Minimum direct gap, effective hole mass and effective electron mass for a set of crystals that contain mercury

Below you will find 10 crystals that contain mercury, together with their minimum direct gap, effective hole mass and effective electron mass. These numbers were calculated using VASP and PBEsol. Bear in mind that the mean atomic mass needs no calculation of this kind, since it comes straight from the formula. Whether every one of these crystals can be made is not something these calculations reveal, and some exist only on paper.

| crystal | mean atomic mass (u) | minimum direct gap (eV) | hole mass (mₑ) | electron mass (mₑ) |
|---|---|---|---|---|
| Hg3PBrO4 (P2_13) | 86.3 | 2.292 | 2.75 | 0.972 |
| Hg4Te2SeS (Cm) | 146.1 | 1.163 | 1.19 | 0.482 |
| HgPb2S3 (P3m1) | 118.5 | 0.426 | 0.80 | 0.121 |
| GaInHgS4 (Aem2) | 73.3 | 0.806 | 0.72 | 0.145 |
| Mg5HgS6 (P3m1) | 42.9 | 1.358 | 0.46 | 0.229 |
| MgZn3Hg2S6 (Cm) | 67.8 | 0.898 | 0.38 | 0.137 |
| Mg3HgTe2SeS (P3m1) | 80.0 | 0.506 | 0.21 | 0.107 |
| ZnBeHgTe3 (Cm) | 109.6 | 0.948 | 0.19 | 0.089 |
| Cd5HgSe3S3 (Cm) | 91.3 | 0.424 | 0.16 | 0.055 |
| BeCd2HgTe4 (Pmm2) | 118.1 | 0.587 | 0.15 | 0.069 |

The effective hole mass ranges from 0.15 mₑ for BeCd2HgTe4 up to 2.75 mₑ for Hg3PBrO4. Broadly speaking, where the effective hole mass is larger, the effective electron mass is larger as well. Compared with Mg5HgS6, HgPb2S3 has the larger effective hole mass (0.80 mₑ against 0.46 mₑ), yet its effective electron mass of 0.121 mₑ is smaller than the 0.229 mₑ of Mg5HgS6.